Below are the density of states near the Fermi level and density of 7 crystals of space group Cm. Each value comes from a PBE+D3(BJ) calculation carried out in the unnamed plane-wave code.

```
crystal	DOS within 0.2 eV of the Fermi level (states/eV per atom)	density (g/cm³)
TiPdMoS6	0.2	4.66
NbVSnS6	0.4	4.36
TiWSnSe6	0.4	6.94
ReMoSe4	0.4	8.46
As4P3I3	0.3	4.89
TaWS4	0.4	7.62
Ta2PdSe3S3	0.1	7.41
```

Sorting the crystals by density leaves their density of states near the Fermi level without any recognisable pattern. The mean density is 7.60 g/cm³ for the 3 crystals that contain selenium and 5.38 g/cm³ for those that do not. The highest density belongs to ReMoSe4 (8.46 g/cm³) and the lowest to NbVSnS6 (4.36 g/cm³).

Calculations of this kind do not tell us whether all of these crystals can actually be made, and some of them exist only on paper.